## Calculated formation energy and maximum atomic spin moment of crystals of space group I4/mmm

This table covers 9 crystals of space group I4/mmm. Their formation energy and maximum atomic spin moment were calculated with r2SCAN using VASP.

```
crystal     formation energy (eV/atom)  max. spin moment of an atom (μB)
Sr2MnO4                          −2.81                             2.732
Sr3Ru2O7                         −2.27                             1.429
Ba3Ru2O7                         −2.24                             1.514
Ca3Ru2O7                         −2.21                             1.437
Sc5MnAl2C2                       −0.61                             3.692
Al3Fe2                           −0.21                             0.034
Al3Fe4                           −0.20                             2.605
Ti2Cu3                           −0.09                             0.484
Fe2Ni                            −0.05                             2.847
```

Between Al3Fe2, at 0.034 μB, and Sc5MnAl2C2, at 3.692 μB, lie all other maximum atomic spin moments of the table. No clear relation between maximum atomic spin moment and formation energy appears in this table.